For 7 crystals that contain nitrogen, effective electron mass and band gap were calculated with BLYP in SIESTA 5.4.2. The table sums up what came out. Structural relaxation was done separately and earlier, with PBEsol. Expect the BLYP band gaps to sit somewhat below measured values, as they usually do.

| crystal | structure | electron mass (mₑ) | band gap (eV) |
|---|---|---|---|
| ZrHfW2N4O4 | Cm | 0.7 | 1.12 |
| AlGa3In2N6 | Cm | 0.1 | 0.86 |
| HfWN2O2 | C2/m | 0.7 | 1.12 |
| Sc3Ga2InN6 | Cm | 0.5 | 1.38 |
| Sc3AlGaInN6 | Cm | 0.5 | 1.38 |
| Hf3Si3N8 | R3 | 1.0 | 2.85 |
| AlInBN3 | P3m1 | 0.3 | 0.52 |

In most cases a larger band gap goes along with a larger effective electron mass. Compare Sc3Ga2InN6 with ZrHfW2N4O4: Sc3Ga2InN6 has the larger band gap, 1.38 eV against 1.12 eV, and still its effective electron mass is smaller, 0.5 mₑ against 0.7 mₑ. Another exception is Sc3AlGaInN6 compared with HfWN2O2. Sc3AlGaInN6 has the larger band gap (1.38 eV against 1.12 eV), yet its effective electron mass of 0.5 mₑ is smaller than the 0.7 mₑ of HfWN2O2. The effective electron mass is largest for Hf3Si3N8, at 1.0 mₑ, and smallest for AlGa3In2N6, at 0.1 mₑ. The 4 crystals that contain indium have a mean effective electron mass of 0.3 mₑ, against 0.8 mₑ for the rest.